The table below lists the substitution energy, change in volume per atom, gap between filled and empty levels and distance to the site's neighbours of 7 point defects in crystals that contain bismuth, all calculated with PBEsol in the unnamed plane-wave code.

| crystal | crystal structure | defect | substitution energy (eV) | change in volume (%) | gap between filled and empty levels (eV) | mean distance to neighbours (Å) |
|---|---|---|---|---|---|---|
| Al4Bi2O9 | Pbam | Ti-doped, cell of 30 atoms | -2.41 | -1.2 | 0.151 | 1.9667 |
| B3BiO6 | C2 | Sn-doped, cell of 40 atoms | 4.52 | 5.0 | 0.629 | 2.0218 |
| Y3BiO3 | C2/m | Se-doped, cell of 28 atoms | 3.61 | 4.2 | 0.194 | 2.7314 |
| BaAgBi | P6_3/mmc | Sr-doped, cell of 24 atoms | 0.20 | -1.1 | 0.000 | 3.5973 |
| Mg3BiSb | P3m1 | Li-doped, −0.8% biaxial strain in the (0001) plane, cell of 30 atoms | -0.13 | -0.3 | 0.000 | 3.0998 |
| Li3Bi | Fm-3m | Cd-doped, cell of 32 atoms | 1.39 | 2.8 | 0.000 | 2.9820 |
| Ca2NbBiO6 | Amm2 | Pb-doped, cell of 40 atoms | 3.99 | -0.5 | 3.008 | 2.5698 |

The substitution energy is highest for Sn-doped B3BiO6, at 4.52 eV, and lowest for Ti-doped Al4Bi2O9, at -2.41 eV. There is a general tendency for the substitution energy to be higher in crystals whose change in volume per atom is larger. This is not without exceptions. Cd-doped Li3Bi, whose change in volume per atom of 2.8 % is larger than that of Pb-doped Ca2NbBiO6 (-0.5 %), has a substitution energy of 1.39 eV, which is lower than the 3.99 eV of Pb-doped Ca2NbBiO6. Each defect is taken as neutral, and its energy is referred to the pure elements as the source and sink of atoms.